### Crystals of space group Cm, computed band gap and effective hole mass

The table holds calculated band gap and effective hole mass of 12 crystals of space group Cm. Method: PBE. Program: CP2K.

```
crystal,band gap (eV),hole mass (mₑ)
ZrHfGe2O8,3.29,3.98
YAl2N3,2.18,2.63
NaLuC4,2.38,2.45
GeSn5O6,0.67,1.57
YScAl8In2N12,2.53,1.52
Ba3Ti2SnO9,2.50,1.19
ZnSn5O6,1.29,0.99
MgZn5S6,2.14,0.48
Zn6Se5S,1.21,0.24
MgCd2Te2Se,0.82,0.21
Al6Ga2As7P,1.44,0.20
Al2In3As4P,0.46,0.09
```

ZrHfGe2O8 has the largest band gap in the table, 3.29 eV. The smallest band gap belongs to Al2In3As4P, with 0.46 eV. Where the effective hole mass is larger, the band gap is mostly larger too. GeSn5O6 does not follow this. Its effective hole mass is larger than that of MgZn5S6, 1.57 mₑ against 0.48 mₑ. Yet its band gap is smaller: 0.67 eV against 2.14 eV. A further exception follows. YAl2N3 has a larger effective hole mass than YScAl8In2N12 (2.63 mₑ against 1.52 mₑ). Its band gap is smaller (2.18 eV against 2.53 eV).

Some of these crystals exist only on paper. Calculations of this kind cannot tell which ones can be made.